Here, 11 films with (10-11) faces are listed with their band gap, ionisation energy and electron affinity. Each value was computed with PBE in GPAW 26.7.0.

| crystal | crystal structure | film | band gap (eV) | ionisation energy (eV) | electron affinity (eV) |
|---|---|---|---|---|---|
| Al2O3(10-11) | R-3c | 6.0 Å | 4.779 | 8.1 | 3.330 |
| C(10-11) | P6_3/mmc | 8.7 Å, H-capped | 2.427 | 3.3 | 0.851 |
| NaSbO3(10-11) | R-3 | 13.5 Å | 1.826 | 6.3 | 4.487 |
| In2S3(10-11) | R-3c | 5.5 Å | 1.387 | 6.1 | 4.717 |
| Si(10-11) | R-3 | 5.8 Å, H-capped | 1.192 | 4.7 | 3.549 |
| In2O3(10-11) | R-3c | 4.6 Å | 1.060 | 5.9 | 4.800 |
| BaMg2Sb2(10-11) | P-3m1 | 7.4 Å | 0.939 | 4.5 | 3.547 |
| CaZn2As2(10-11) | P-3m1 | 6.4 Å | 0.919 | 4.7 | 3.824 |
| BaCd2Sb2(10-11) | P-3m1 | 3.7 Å | 0.682 | 3.9 | 3.251 |
| Ge(10-11) | P6_3/mmc | 10.9 Å, H-capped | 0.648 | 4.4 | 3.795 |
| Li3Bi(10-11) | P6_3/mmc | 11.2 Å | 0.623 | 3.3 | 2.638 |

I split the table into two groups. The 3 crystals that contain oxygen have a mean ionisation energy of 6.8 eV. For the rest, the mean is 4.4 eV. When the electron affinity is larger, the ionisation energy is usually higher too. Comparing CaZn2As2(10-11) and Al2O3(10-11) shows an exception. The electron affinity is larger for CaZn2As2(10-11) (3.824 eV) than for Al2O3(10-11) (3.330 eV). The ionisation energy, however, is lower for CaZn2As2(10-11) (4.7 eV) than for Al2O3(10-11) (8.1 eV).